### A table of mean nearest-neighbour distance and density for crystals that contain barium

Here are the mean nearest-neighbour distance and density I calculated for 17 crystals that contain barium, using PET-MAD-S 1.6 as implemented in UPET 0.3.1. The mean atomic mass in the table is not a result of the calculations but follows directly from the formula. Calculations like these leave open whether all of the crystals can be made, and some have so far only been described on paper.

| crystal | mean nearest-neighbour distance (Å) | mean atomic mass (u) | density (g/cm³) |
|---|---|---|---|
| BaPt5 (P6/mmm) | 2.78 | 185 | 16.0 |
| BaPb (Cmcm) | 3.42 | 172 | 6.8 |
| Ba2Bi (I4/mmm) | 3.59 | 161 | 6.0 |
| Ba2AuPtAs2 (Amm2) | 2.85 | 136 | 8.5 |
| Ba2ZrHfTe6 (P-3m1) | 3.08 | 131 | 6.3 |
| Ba2Ag2BiP (P-6m2) | 2.99 | 122 | 6.8 |
| Ba6In2NF (Fm-3m) | 2.96 | 109 | 5.3 |
| BaCuSb (P6_3/mmc) | 2.96 | 108 | 6.1 |
| Ba2ZrHfSe6 (P-3m1) | 2.85 | 102 | 5.9 |
| BaPd2As2 (I4/mmm) | 2.75 | 100 | 7.8 |
| BaGa2As2 (P2_1/c) | 2.65 | 85 | 5.5 |
| BaHgF4 (R-3m) | 2.44 | 69 | 6.7 |
| Ba3Zr2S7 (I4/mmm) | 2.70 | 68 | 4.2 |
| BaLiP (P-6m2) | 2.84 | 58 | 3.8 |
| BaCuO2 (P4/mmm) | 2.17 | 58 | 6.4 |
| BaSrSi4 (P2/m) | 2.68 | 56 | 3.8 |
| BaSrF4 (P4/mmm) | 2.56 | 50 | 4.6 |

The mean atomic mass follows the density fairly well, in the sense that crystals whose density is higher mostly have a higher mean atomic mass too. An example that does not follow the pattern is BaPd2As2, whose density of 7.8 g/cm³ exceeds the 6.0 g/cm³ of Ba2Bi, while the mean atomic mass of BaPd2As2 (100 u) is lower than that of Ba2Bi (161 u). The lower density of Ba2Bi compared with BaPd2As2, despite its heavier atoms, comes down to volume. Each atom takes up 44.6 Å³, against 21.3 Å³ for BaPd2As2, and since density is mean atomic mass over volume per atom, that is the whole explanation. BaPb and BaHgF4 have nearly the same density, 6.8 g/cm³ and 6.7 g/cm³, yet their mean atomic masses differ clearly, at 172 u and 69 u.